# Crystals that contain bismuth and their density of states near the Fermi level, net spin moment per atom and degree of spin polarisation near the Fermi level

Calculations with GPAW at the PBEsol level have now been completed for 9 crystals that contain bismuth, and the table gives their density of states near the Fermi level, net spin moment per atom and degree of spin polarisation near the Fermi level. As for the mean atomic mass, it is given by the formula rather than computed.

<table>
<tr><th>crystal</th><th>DOS within 0.2 eV of the Fermi level (states/eV per atom)</th><th>net moment per atom (μB)</th><th>mean atomic mass (u)</th><th>degree of spin polarisation (%)</th></tr>
<tr><td>Cr3GaFe3Bi (Pm)</td><td>0.9</td><td>0.90</td><td>75.28</td><td>27</td></tr>
<tr><td>BaFe2BiP (I4mm)</td><td>0.8</td><td>0.08</td><td>97.79</td><td>23</td></tr>
<tr><td>FeBiSe3 (R3m)</td><td>0.8</td><td>0.56</td><td>100.35</td><td>48</td></tr>
<tr><td>Cr2BiSb3 (Pm)</td><td>0.6</td><td>0.67</td><td>113.04</td><td>82</td></tr>
<tr><td>Ca2ZrMnBi4 (P-4m2)</td><td>0.5</td><td>0.36</td><td>132.78</td><td>55</td></tr>
<tr><td>CoNiBi2O6 (P4mm)</td><td>0.5</td><td>0.14</td><td>63.16</td><td>46</td></tr>
<tr><td>AlRuBi2O6 (C2/m)</td><td>0.3</td><td>0.07</td><td>64.20</td><td>22</td></tr>
<tr><td>La2NiBiO6 (P4/mmm)</td><td>0.2</td><td>0.04</td><td>64.15</td><td>8</td></tr>
<tr><td>MnBiO3 (R3c)</td><td>0.1</td><td>0.80</td><td>62.38</td><td>96</td></tr>
</table>

As a rule, a larger net spin moment per atom goes along with a higher degree of spin polarisation near the Fermi level in this table. For Cr3GaFe3Bi and Ca2ZrMnBi4, things go the other way: Cr3GaFe3Bi leads in net spin moment per atom with 0.90 μB against 0.36 μB, but its degree of spin polarisation near the Fermi level is lower, at 27 % compared with 55 %.